**Table of density and mean nearest-neighbour distance for crystals of space group P2_1/m**

The table below lists the density and mean nearest-neighbour distance of 11 crystals of space group P2_1/m, calculated with PBEsol in the unnamed code.

```
crystal    density (g/cm³)  mean nearest-neighbour distance (Å)
HfNbCN              10.924                               2.2154
SnPbSeS              6.994                               2.9079
GeSn2As4             4.883                               2.5407
ZnPbO2               7.644                               2.0269
Pb4TeSe2S            8.228                               3.0136
In6S7                5.169                               2.5996
Al6S7                2.775                               2.3896
AlAg                 6.753                               2.6698
Sc2InN3              5.880                               2.2225
CdBiBrO2             7.229                               2.2776
Ga6S7                4.455                               2.4031
```

The highest density in the table belongs to HfNbCN, with 10.924 g/cm³. The lowest belongs to Al6S7, with 2.775 g/cm³. Knowing the mean nearest-neighbour distance of a crystal in this table says little about its density. Compare HfNbCN and Sc2InN3. Their mean nearest-neighbour distances are close (2.2154 Å and 2.2225 Å), while their densities are not (10.924 g/cm³ and 5.880 g/cm³).